The table lists the densities of states near the Fermi level of 12 crystals of four elements, calculated with r2SCAN in GPAW 26.7.0. Before these calculations, the structures had been relaxed with another method, PBE. The mean atomic mass is not a result of the calculations. It follows directly from the formula.

| crystal | structure | DOS within 0.2 eV of the Fermi level (states/eV per atom) | mean atomic mass (u) |
|---|---|---|---|
| LiScFe2O4 | P4/mmm | 0.266 | 28.4 |
| TiCrAlC | P6_3mc | 0.569 | 34.7 |
| CoCu2SnS4 | I-42m | 0.069 | 54.1 |
| NiPtRuSi6 | P3m1 | 0.233 | 58.2 |
| Zr2HfTiSi4 | Pmm2 | 0.402 | 65.1 |
| AuSn2SbS5 | P3m1 | 0.479 | 79.6 |
| MgZn4GaOs2 | R-3m | 0.379 | 92.0 |
| AuSn2SbSe5 | P3m1 | 0.420 | 105.7 |
| Ta2PtWSi4 | Pm | 0.537 | 106.6 |
| Y2MgAu2Sn | P3m1 | 0.710 | 119.1 |
| AuSn2SbTe5 | P3m1 | 0.573 | 132.7 |
| Hf3TaNbMn | R3m | 0.663 | 144.0 |

Looking at the density of states near the Fermi level column, the highest value belongs to Y2MgAu2Sn (0.710 states/eV per atom) and the lowest to CoCu2SnS4 (0.069 states/eV per atom). In most cases, a crystal with a higher density of states near the Fermi level also has a higher mean atomic mass. TiCrAlC goes against this tendency. Its density of states near the Fermi level is higher than that of MgZn4GaOs2 (0.569 states/eV per atom against 0.379 states/eV per atom), yet its mean atomic mass, 34.7 u, is lower than the 92.0 u of MgZn4GaOs2. TiCrAlC and AuSn2SbTe5 have nearly the same density of states near the Fermi level (0.569 states/eV per atom and 0.573 states/eV per atom), but clearly different values of mean atomic mass: 34.7 u and 132.7 u.